The table below lists the elastic constant C44, maximum zone-centre phonon frequency without LO shift and Poisson's ratio of 14 crystals that contain sodium, as I calculated them with PET-OMat-S in UPET 0.3.1.

```json
[
  {"crystal": "NaHgCl2", "structure": "P4/mmm", "C44 (GPa)": 7, "max. phonon at Γ, no LO shift (cm⁻¹)": 149.10, "Poisson's ratio": 0.4143},
  {"crystal": "Na2InTl", "structure": "F-43m", "C44 (GPa)": 13, "max. phonon at Γ, no LO shift (cm⁻¹)": 150.32, "Poisson's ratio": 0.3257},
  {"crystal": "NaAgCl2", "structure": "R-3m", "C44 (GPa)": 7, "max. phonon at Γ, no LO shift (cm⁻¹)": 181.05, "Poisson's ratio": 0.3779},
  {"crystal": "NaLaPI", "structure": "P4/mmm", "C44 (GPa)": 13, "max. phonon at Γ, no LO shift (cm⁻¹)": 191.38, "Poisson's ratio": 0.2511},
  {"crystal": "NaNi4Sb12", "structure": "Im-3", "C44 (GPa)": 23, "max. phonon at Γ, no LO shift (cm⁻¹)": 200.47, "Poisson's ratio": 0.3254},
  {"crystal": "NaGaSe2", "structure": "I-42d", "C44 (GPa)": 17, "max. phonon at Γ, no LO shift (cm⁻¹)": 239.09, "Poisson's ratio": 0.3422},
  {"crystal": "Na3Ag3As2", "structure": "R-3m", "C44 (GPa)": 9, "max. phonon at Γ, no LO shift (cm⁻¹)": 241.84, "Poisson's ratio": 0.3529},
  {"crystal": "NaZnP", "structure": "half-Heusler", "C44 (GPa)": 8, "max. phonon at Γ, no LO shift (cm⁻¹)": 278.58, "Poisson's ratio": 0.3439},
  {"crystal": "Na3CaYS4", "structure": "P-43m", "C44 (GPa)": 14, "max. phonon at Γ, no LO shift (cm⁻¹)": 311.07, "Poisson's ratio": 0.3348},
  {"crystal": "NaLi2LaSb2", "structure": "P-3m1", "C44 (GPa)": 32, "max. phonon at Γ, no LO shift (cm⁻¹)": 334.71, "Poisson's ratio": 0.1884},
  {"crystal": "NaIrS2", "structure": "P-3m1", "C44 (GPa)": 23, "max. phonon at Γ, no LO shift (cm⁻¹)": 342.24, "Poisson's ratio": 0.2792},
  {"crystal": "Na6MnO4", "structure": "P6_3mc", "C44 (GPa)": 22, "max. phonon at Γ, no LO shift (cm⁻¹)": 497.55, "Poisson's ratio": 0.3178},
  {"crystal": "Na2BeSnS4", "structure": "I-4", "C44 (GPa)": 24, "max. phonon at Γ, no LO shift (cm⁻¹)": 508.06, "Poisson's ratio": 0.3085},
  {"crystal": "Na2NiF6", "structure": "Fm-3m", "C44 (GPa)": 15, "max. phonon at Γ, no LO shift (cm⁻¹)": 634.51, "Poisson's ratio": 0.3119}
]
```

Where the Poisson's ratio is higher, the elastic constant C44 tends to be lower. I note NaNi4Sb12 and NaLaPI as one departure from the rule. The Poisson's ratio of NaNi4Sb12 (0.3254) is higher than that of NaLaPI (0.2511), and still its elastic constant C44, 23 GPa, is higher than 13 GPa.